Computed change in volume per atom and distance to the site's neighbours for a set of point defects in crystals that contain potassium

The following values of change in volume per atom and distance to the site's neighbours for 11 point defects in crystals that contain potassium are calculated, not measured. The calculations used PET-OMat-S as implemented in UPET 0.3.1.

| crystal | crystal structure | defect | change in volume (%) | mean distance to neighbours (Å) |
|---|---|---|---|---|
| CsK5Cl6 | C2/m | 5.56% Te | 2.795 | 3.385 |
| KNaTiF6 | F-43m | Cs-doped, cell of 36 atoms | 2.491 | 3.093 |
| K2NbBiO6 | Fm-3m | F-doped, cell of 30 atoms | 2.326 | 2.222 |
| K2Ge2Pb2O7 | P-3 | Cs-doped, cell of 39 atoms | 2.154 | 3.096 |
| KLiSe | P4/nmm | Cd-doped, cell of 48 atoms | 1.523 | 2.720 |
| KYS2 | R-3m | 7.14% As | 1.350 | 2.873 |
| KNaMg2F6 | P4/mmm | Rb-doped, cell of 40 atoms | 0.828 | 2.898 |
| KVH3 | cubic perovskite | Mo-doped, cell of 40 atoms | 0.607 | 1.935 |
| KNaSe | half-Heusler | 12.5% Sr | 0.320 | 3.038 |
| KNaTaNbO6 | F-43m | Mo-doped, cell of 40 atoms | -0.652 | 1.994 |
| KBa4Sb3O | Fmmm | La-doped, cell of 36 atoms | -1.315 | 2.141 |

The change in volume per atom and the distance to the site's neighbours tend to go up and down together across the table. Compare KNaSe with 12.5% Sr and F-doped K2NbBiO6: the distance to the site's neighbours is larger for KNaSe with 12.5% Sr (3.038 Å as opposed to 2.222 Å), yet the change in volume per atom of KNaSe with 12.5% Sr is smaller, at 0.320 % against 2.326 %.

Cs-doped KNaTiF6 and KNaSe with 12.5% Sr have almost the same distance to the site's neighbours (3.093 Å and 3.038 Å) but clearly different values of change in volume per atom (2.491 % and 0.320 %). In terms of distance to the site's neighbours, CsK5Cl6 with 5.56% Te comes top with 3.385 Å and Mo-doped KVH3 bottom with 1.935 Å. Splitting the table, the 4 crystals that contain oxygen give a mean distance to the site's neighbours of 2.363 Å, while the others give 2.849 Å.